Crystals of space group Pm that contain sulfur: bulk modulus, shear modulus, formation energy and density

The 16 crystals of space group Pm that contain sulfur in the table below are compared by their bulk modulus, shear modulus, formation energy and density. Every entry is a calculated value, obtained with PBEsol as implemented in the unnamed plane-wave code. Whether all of these crystals can be prepared is not something these calculations can settle, and several of them have so far existed only in theory.

```
crystal       bulk modulus (GPa)  shear modulus (GPa)  formation energy (eV/atom)  density (g/cm³)
Al4SeS3                     31.1                15.11                      -0.757            2.502
MgMnCu4Si2S8                84.6                29.04                      -0.637            3.719
Mg2Cd2TeS3                  51.9                15.48                      -0.882            3.987
Ga4SeS3                     26.6                13.93                      -0.564            4.094
MgZnCd2TeS3                 56.2                18.14                      -0.767            4.486
Al2Cu2SO3                  137.8                39.76                      -1.603            4.875
InCuSeS                     69.3                24.29                      -0.457            5.375
Zn2CdHgS4                   67.3                23.17                      -0.593            5.402
Zn3CdSO3                    91.7                28.37                      -1.122            5.472
Cd4TeSe2S                   50.5                14.89                      -0.525            5.567
In4TeS3                     31.8                19.43                      -0.445            5.611
Cd4Te2SeS                   46.8                14.06                      -0.457            5.620
Zn2CdHgSeS3                 63.5                22.03                      -0.552            5.645
Zn2CdHgSe2S2                61.4                21.29                      -0.539            5.859
In4Se3S                     32.2                19.39                      -0.484            6.055
Zn2CdHgSe3S                 58.1                20.40                      -0.507            6.060
```

Broadly speaking, bulk modulus and shear modulus increase together in this table. The tendency does not hold everywhere. For Mg2Cd2TeS3, the bulk modulus is 51.9 GPa, above the 31.8 GPa of In4TeS3, but the shear modulus of Mg2Cd2TeS3, 15.48 GPa, is lower than that of In4TeS3, 19.43 GPa. For the 3 members of the table that contain copper, the mean shear modulus comes to 31.03 GPa. The other crystals reach a mean of 18.90 GPa. The highest shear modulus in the table belongs to Al2Cu2SO3 (39.76 GPa), the lowest to Ga4SeS3 (13.93 GPa).